Crystals that contain potassium: bulk modulus, effective electron mass and shear modulus

The table holds calculated bulk modulus, effective electron mass and shear modulus for 14 crystals that contain potassium. The method was PBEsol, and the program was Quantum ESPRESSO 7.5. The mean atomic mass is not a calculated result. It follows from the formula.

```
crystal,structure,bulk modulus (GPa),mean atomic mass (u),electron mass (mₑ),shear modulus (GPa)
RbKNiF6,F-43m,18.7,33.03,2.951,10
K2S,antifluorite,20.8,36.75,0.354,10
K2NiCl4,P4/mmm,14.8,39.81,1.336,9
K3AgCl4,Pm-3m,24.3,45.87,0.367,11
Rb3KF4,Pm-3m,30.1,46.44,0.483,15
KYS2,R-3m,47.3,48.03,0.542,30
KHBr2,I4/mcm,13.5,49.98,0.336,7
KSr2AsCl2,P-6m2,27.2,60.03,0.254,13
KLaHf2O6,P4/mmm,182.3,63.10,0.568,97
K3NaI4,Pm-3m,13.5,80.99,0.327,7
K4Ag2BiAs,Amm2,19.4,82.00,0.229,9
KScTe2,R-3m,33.4,84.81,0.562,20
K2PtI2Br2,Cmmm,11.4,98.13,0.480,6
KHgTe,C2/m,21.2,122.43,0.170,7
```

Of all the crystals, KLaHf2O6 has the highest bulk modulus. It is 182.3 GPa. At the other end stands K2PtI2Br2, with 11.4 GPa. As a rule, the bulk modulus is higher in the crystals whose shear modulus is higher. The rule is not strict. The trend has exceptions. One is RbKNiF6. Its shear modulus is 10 GPa, above the 7 GPa of KHgTe. But its bulk modulus, 18.7 GPa, is lower than the 21.2 GPa of KHgTe.